Below are the density, Debye temperature and Young's modulus of 9 crystals that contain manganese. All values come from SevenNet-l3i5 calculations run in SevenNet.

| crystal | structure | density (g/cm³) | elastic Debye temperature (K) | Young's modulus (GPa) |
|---|---|---|---|---|
| NaMn2InS4 | I-42m | 3.2 | 217.60 | 31.26 |
| MnBeSe2 | P-4m2 | 4.2 | 290.95 | 67.06 |
| MnGaInO4 | R3m | 5.7 | 380.34 | 108.56 |
| MnCrSb2 | Pnnm | 7.3 | 262.17 | 86.31 |
| MnFe3Co4P4 | Pm | 7.4 | 425.97 | 156.24 |
| Mn3Sb | Cu3Au type | 8.6 | 446.19 | 231.38 |
| Mn2FeNi | P2/m | 8.7 | 497.04 | 247.07 |
| Mn2CoNi | P2/m | 9.0 | 585.62 | 343.98 |
| MnFe2Pd5Pt4 | Pmmm | 13.7 | 321.26 | 203.38 |

The density is highest for MnFe2Pd5Pt4 (13.7 g/cm³) and lowest for NaMn2InS4 (3.2 g/cm³). There is a tendency for a higher Young's modulus to come with a higher density, with some exceptions. For Mn2FeNi against MnFe2Pd5Pt4 it works the other way: the higher Young's modulus belongs to Mn2FeNi (247.07 GPa against 203.38 GPa), but the density of Mn2FeNi is lower (8.7 g/cm³ against 13.7 g/cm³). Among the 3 crystals that contain iron, the mean density comes to 9.9 g/cm³. The other crystals reach a mean of 6.3 g/cm³.

One limit to keep in mind: calculations of this kind do not show whether a crystal can be made, and some of these exist only on paper.